# Data set on crystals that contain silver: elastic constant C44, formation energy and minimum optical phonon frequency

Calculated values of elastic constant C44, formation energy and minimum optical phonon frequency are given for 19 crystals that contain silver. All calculations were carried out in UPET at the PET-OMat-S level.

```
crystal,structure,C44 (GPa),formation energy (eV/atom),min. optical phonon at Γ (cm⁻¹)
InAg6Sn,P4/mmm,24,-0.0262,57.3
Ti3Ag5,P4/mmm,60,0.0677,70.0
CuAg3Sn4,P-3m1,23,0.0236,42.3
Y3Ag4,R-3,19,-0.3264,36.1
InAgAu2Sn,P3m1,5,-0.1077,25.1
GdCoAgB2,I-4m2,76,-0.0285,103.9
Al9CuAg2,P4/mmm,3,0.0214,22.9
CuAgAu2,Heusler,39,-0.0076,84.2
HfAgGe,I4/mmm,43,-0.3541,69.0
TiAl2Ag,P4/mmm,67,-0.3039,139.1
TaCo2Ag,P4/mmm,122,0.0969,91.3
V2AgSb3,P-4m2,43,0.0894,65.2
Co2NiAg,I4/mmm,76,0.3224,126.2
Co3NiCu3Ag,P-6m2,45,0.2225,82.8
Lu2AgGe2,P4/mbm,66,-0.6592,32.5
Al3NiAg,P3m1,61,-0.3122,127.0
Ti2AgPt,P4/mmm,74,-0.4140,77.8
InNiCuAg,F-43m,44,0.0654,115.0
Ti2Cu2Ag,R3m,36,0.0992,50.5
```

The lowest elastic constant C44 was calculated for Al9CuAg2, 3 GPa, whereas TaCo2Ag reaches the highest elastic constant C44 in the set, 122 GPa. When the crystals are compared in pairs, the one with the higher elastic constant C44 usually also has the higher minimum optical phonon frequency. This does not hold for Lu2AgGe2 compared with CuAgAu2. With a higher elastic constant C44, 66 GPa versus 39 GPa, Lu2AgGe2 nonetheless has a lower minimum optical phonon frequency, 32.5 cm⁻¹ versus 84.2 cm⁻¹. For Ti2AgPt and InNiCuAg, the tendency is not followed either. Ti2AgPt is found to have the higher elastic constant C44 of the two (74 GPa and 44 GPa, respectively), whereas the minimum optical phonon frequency calculated for Ti2AgPt (77.8 cm⁻¹) is lower than that calculated for InNiCuAg (115.0 cm⁻¹).